### Calculated maximum zone-centre phonon frequency without LO shift, minimum optical phonon frequency and density of crystals of space group Pmmm

The table lists maximum zone-centre phonon frequency without LO shift, minimum optical phonon frequency and density for 9 crystals of space group Pmmm. All values were calculated with PBE in VASP.

| crystal | max. phonon at Γ, no LO shift (cm⁻¹) | min. optical phonon at Γ (cm⁻¹) | density (g/cm³) |
|---|---|---|---|
| SnPb3Se2S2 | 188 | -82.4 | 7.10 |
| Cd3Ni3Au2 | 190 | 55.7 | 11.71 |
| MnCoPd2 | 219 | 95.6 | 9.72 |
| MnCoNiRu | 251 | 170.6 | 9.67 |
| CaLiAlP2 | 427 | 95.3 | 1.89 |
| NiPt3S4 | 466 | 50.8 | 8.75 |
| SrMgHfTiO6 | 839 | -246.6 | 5.63 |
| KNaTaNbO6 | 864 | -174.8 | 5.59 |
| ScNbH2 | 1406 | 143.7 | 4.98 |

- Cd3Ni3Au2 has the highest density in the table, at 11.71 g/cm³. CaLiAlP2 has the lowest, at 1.89 g/cm³.
- Crystals with a higher maximum zone-centre phonon frequency without LO shift mostly have a lower density.
- Compare MnCoPd2 with SnPb3Se2S2. The maximum zone-centre phonon frequency without LO shift is 219 cm⁻¹ for MnCoPd2 and 188 cm⁻¹ for SnPb3Se2S2. The density is 9.72 g/cm³ for MnCoPd2 and 7.10 g/cm³ for SnPb3Se2S2, so MnCoPd2 has the higher density despite its higher maximum zone-centre phonon frequency without LO shift.
- Another case is SrMgHfTiO6 compared with CaLiAlP2. SrMgHfTiO6 has the higher maximum zone-centre phonon frequency without LO shift of the two, 839 cm⁻¹, while CaLiAlP2 has 427 cm⁻¹. However, the density of SrMgHfTiO6 is 5.63 g/cm³, which is higher than the value for CaLiAlP2, 1.89 g/cm³.
- The 3 crystals that contain nickel have a mean density of 10.04 g/cm³. The others have a mean of 5.82 g/cm³.
- The maximum zone-centre phonon frequency without LO shift is 188 cm⁻¹ for SnPb3Se2S2 and 190 cm⁻¹ for Cd3Ni3Au2, almost equal. The density, however, is 7.10 g/cm³ and 11.71 g/cm³.

Phonon frequencies are listed in the table. Any negative value denotes an imaginary frequency. This indicates that the structure is unstable in its present form. Not all of these crystals are known to be makeable. The calculations do not settle this, and some exist only on paper.